**Results for crystals of two elements: densities of states near the Fermi level**

We calculated the densities of states near the Fermi level of 17 crystals of two elements. The calculations used LDA and were run in ABINIT. These calculations start from structures relaxed with a different method, r2SCAN. The mean atomic mass is not a result of the calculations. It follows from the formula.

```
crystal	structure	DOS within 0.2 eV of the Fermi level (states/eV per atom)	mean atomic mass (u)
YBi	CsCl type	1.082	148.94
YSb	CsCl type	0.881	105.33
TaC	P-62m	0.685	96.48
NbN	rock salt	0.500	53.46
YP	CsCl type	0.492	59.94
NbSi2	P6_422	0.380	49.69
NbB2	I4_1/amd	0.335	38.18
AuSn	NiAs type	0.330	157.84
CuSn	NiAs type	0.321	91.13
Mg2Ge	P4/nmm	0.284	40.41
Al3Cu2	P-3m1	0.267	41.61
Mg2Ge	P-62m	0.235	40.41
TaP	WC type	0.155	105.96
YSb	rock salt	0.146	105.33
HfB2	P6/mmm	0.104	66.70
Si7Sn	P3m1	0.094	39.41
InN	rock salt	0.038	64.41
```

The density of states near the Fermi level is highest for YBi (1.082 states/eV per atom) and lowest for InN (0.038 states/eV per atom). The data give no clear trend between the density of states near the Fermi level and the mean atomic mass. NbB2 and AuSn are close in density of states near the Fermi level, at 0.335 states/eV per atom and 0.330 states/eV per atom. In mean atomic mass they are far apart, at 38.18 u and 157.84 u. Of the crystals in the table, 4 contain yttrium. They average 0.650 states/eV per atom in density of states near the Fermi level. The remaining crystals average 0.287 states/eV per atom.